Values for density of states near the Fermi level and work function of 7 films that contain niobium come from PW91 calculations run in GPAW. The crystal structures used here were relaxed with PBE first.

| crystal | crystal structure | film | DOS within 0.2 eV of the Fermi level (states/eV per atom) | work function (eV) |
|---|---|---|---|---|
| HfTaNbC3(110) | I4mm | 9.1 Å | 0.24 | 3.518 |
| TaNb2C3(001) | I4/mmm | 13.5 Å | 0.33 | 3.728 |
| NbN(11-20) | WC type | 5.9 Å | 0.62 | 4.048 |
| TaNbC2(11-20) | P-6m2 | 7.8 Å | 0.67 | 4.215 |
| NbMoAs2(010) | P2_1/m | 6.9 Å | 0.67 | 4.330 |
| TaNbAsP(010) | Imm2 | 5.1 Å | 0.97 | 4.494 |
| NbV(010) | Cmmm | 18.6 Å | 1.50 | 4.524 |

A higher density of states near the Fermi level usually goes with a larger work function. At 4.524 eV, the work function of NbV(010) is the largest here. The work function of HfTaNbC3(110), 3.518 eV, is the smallest. The 3 crystals that contain carbon have a mean work function of 3.820 eV, the others 4.349 eV.